Calculated formation energy, volume per atom and density of crystals that contain nickel

For 16 crystals that contain nickel, the formation energy, volume per atom and density were calculated with PET-OMat-S using UPET. The results are collected in the following table. The mean atomic mass listed in the table is not a result of the calculations but follows directly from the chemical formula.

```
crystal	structure	formation energy (eV/atom)	volume per atom (Å³)	mean atomic mass (u)	density (g/cm³)
Ni2PtRuGe4	Pm	-0.314	15.03	88.01	9.726
Ni6PdPt	Pmm2	-0.004	12.07	81.71	11.238
NiRuGe	P6_3/mmc	-0.067	13.22	77.46	9.734
CoNi2Pd	F-43m	0.156	12.20	70.68	9.618
Fe2Ni9Pt	P4/mmm	-0.078	11.38	69.58	10.152
NiAs	P6_3/mmc	-0.038	17.19	66.81	6.452
Ni3PtSi3Ge	Pm	-0.467	13.35	66.01	8.212
Co2NiGe	Heusler	-0.095	11.36	62.30	9.108
ZnNi	CsCl type	-0.244	12.02	62.04	8.571
GdMg2Ni9	R-3m	-0.263	13.33	61.17	7.621
ZrAlNi	P-62m	-0.651	16.01	58.97	6.115
Fe4Co3Ni	Cmmm	-0.021	11.47	57.36	8.302
Mn3Ni5	Im-3m	-0.034	11.83	57.28	8.041
CoNiSi2Ge2	P4mm	-0.280	14.13	53.18	6.250
Ni4BC	I422	0.104	8.71	42.93	8.187
Mg2Ni	P6_222	-0.169	16.98	35.77	3.498
```

The highest density in the table belongs to Ni6PdPt (11.238 g/cm³), the lowest to Mg2Ni (3.498 g/cm³). There is a general tendency for the density to be higher in crystals with a higher mean atomic mass.

One departure from the trend concerns NiAs and Fe4Co3Ni. With a mean atomic mass of 66.81 u, NiAs lies above Fe4Co3Ni at 57.36 u, but its density, 6.452 g/cm³, is lower than that of Fe4Co3Ni, 8.302 g/cm³. Density is the mean atomic mass divided by the volume per atom. The volume per atom of NiAs is 17.19 Å³, against 11.47 Å³ for Fe4Co3Ni, and this difference outweighs the greater atomic mass of NiAs. For the 4 crystals that contain platinum, the density averages 9.832 g/cm³. The corresponding figure for the other crystals is 7.625 g/cm³.